The table lists densities of states near the Fermi level for 9 crystals of three elements, calculated with LDA in FLEUR. These calculations use structures relaxed earlier with rev-vdW-DF2. Mean atomic masses come from the chemical formulas, not from the calculations.

```
crystal   structure  mean atomic mass (u)  DOS within 0.2 eV of the Fermi level (states/eV per atom)
CuSnO2       P4/nmm                    54                                                      0.382
CdSiSe2       P-6m2                    75                                                      0.254
Hg2Sb2O5      P-3m1                    81                                                      0.184
Ga2TeSe2       R-3m                    85                                                      0.304
Re2SeS3        P3m1                    91                                                      0.817
InCuSn         I4mm                    99                                                      0.456
FeBi2Se4       R-3m                   113                                                      0.728
WAsBr         P-6m2                   113                                                      0.766
WBiI          P-6m2                   173                                                      0.971
```

The highest density of states near the Fermi level belongs to WBiI (0.971 states/eV per atom), the lowest to Hg2Sb2O5 (0.184 states/eV per atom). Sorting by density of states near the Fermi level roughly sorts by mean atomic mass too: the higher the density of states near the Fermi level, the higher the mean atomic mass, on the whole. Not every pair follows the rule. The density of states near the Fermi level of CuSnO2 is higher than that of Hg2Sb2O5, 0.382 states/eV per atom against 0.184 states/eV per atom, yet its mean atomic mass, 54 u, is lower than that of Hg2Sb2O5, 81 u.